For 7 crystals of space group Pm, the band gaps were calculated with HLE16, using VASP 6.6.1. The results are given in the table below. Structural relaxation was done in advance with PBEsol, and these calculations start from the relaxed structures. The mean atomic mass in the table is not a result of the calculations. It follows directly from the formula.

```
crystal	band gap (eV)	mean atomic mass (u)
Li2SeC2SN2	4.838	22.1
Cu2SeC2SN2	2.961	36.3
Ag2SeC2SN2	3.915	47.4
Ge4SeS3	0.412	58.2
Au2SeC2SN2	2.458	69.6
Ge4TeSeS2	0.190	70.2
Ge4Te3Se	0.564	94.0
```

Of the crystals in the table, Li2SeC2SN2 has the largest band gap, at 4.838 eV, and Ge4TeSeS2 has the smallest, at 0.190 eV. In most cases, a larger band gap goes together with a lower mean atomic mass. One exception: Ag2SeC2SN2 has a larger band gap than Cu2SeC2SN2 (3.915 eV against 2.961 eV), while the mean atomic mass of Ag2SeC2SN2 is higher (47.4 u against 36.3 u). The mean band gap is 0.389 eV for the 3 crystals that contain germanium, and 3.543 eV for all the others.